# Computed values of density of states near the Fermi level, change in volume per atom and distance to the site's neighbours for point defects in crystals that contain palladium

Calculated values of the density of states near the Fermi level, change in volume per atom and distance to the site's neighbours are given below for 10 point defects in crystals that contain palladium. They were obtained with HSE06, using the unnamed plane-wave code.

<table>
<tr><th>crystal</th><th>crystal structure</th><th>defect</th><th>DOS within 0.4 eV of the Fermi level (states/eV per atom)</th><th>change in volume (%)</th><th>mean distance to neighbours (Å)</th></tr>
<tr><td>In3Pd2</td><td>P-3m1</td><td>11.1% Pb</td><td>0.24</td><td>1.9</td><td>2.817</td></tr>
<tr><td>NiCuPdSn</td><td>Pmmm</td><td>25% Ag</td><td>0.33</td><td>1.5</td><td>2.759</td></tr>
<tr><td>Pd</td><td>fcc</td><td>Zr-doped, cell of 27 atoms</td><td>1.14</td><td>1.2</td><td>2.758</td></tr>
<tr><td>V3Pd</td><td>Pm-3n</td><td>4.17% Mo</td><td>0.86</td><td>0.5</td><td>2.785</td></tr>
<tr><td>PdTe</td><td>NiAs type</td><td>Bi-doped, cell of 32 atoms</td><td>0.39</td><td>0.3</td><td>2.862</td></tr>
<tr><td>In7Pd3</td><td>Im-3m</td><td>Pt-doped, cell of 40 atoms</td><td>0.19</td><td>0.0</td><td>2.803</td></tr>
<tr><td>Ti2Pd</td><td>I4/mmm</td><td>5.56% Pt</td><td>0.50</td><td>0.0</td><td>2.730</td></tr>
<tr><td>PdTe2</td><td>CdI2 type</td><td>Cu-doped, cell of 27 atoms</td><td>0.38</td><td>-0.3</td><td>2.723</td></tr>
<tr><td>NiPdGe</td><td>P4/nmm</td><td>Si-doped, cell of 24 atoms</td><td>0.14</td><td>-0.9</td><td>2.439</td></tr>
<tr><td>Cu4Pd</td><td>C2/m</td><td>Ni-doped, cell of 30 atoms</td><td>0.25</td><td>-1.3</td><td>2.560</td></tr>
</table>

As a rule, though not without exceptions, the crystals with the larger changes in volume per atom are also those with the larger distances to the site's neighbours. Comparison of NiCuPdSn with 25% Ag with Bi-doped PdTe shows a departure from this pattern. The change in volume per atom of NiCuPdSn with 25% Ag is larger (1.5 % compared with 0.3 %), whereas its distance to the site's neighbours is smaller (2.759 Å compared with 2.862 Å).

A further exception is provided by Zr-doped Pd and Pt-doped In7Pd3. The larger change in volume per atom is found for Zr-doped Pd (1.2 % against 0.0 %), yet its distance to the site's neighbours of 2.758 Å is smaller than the 2.803 Å obtained for Pt-doped In7Pd3. Of all entries, the distance to the site's neighbours of Bi-doped PdTe is the largest, with 2.862 Å. The distance to the site's neighbours of Si-doped NiPdGe is the smallest, with 2.439 Å.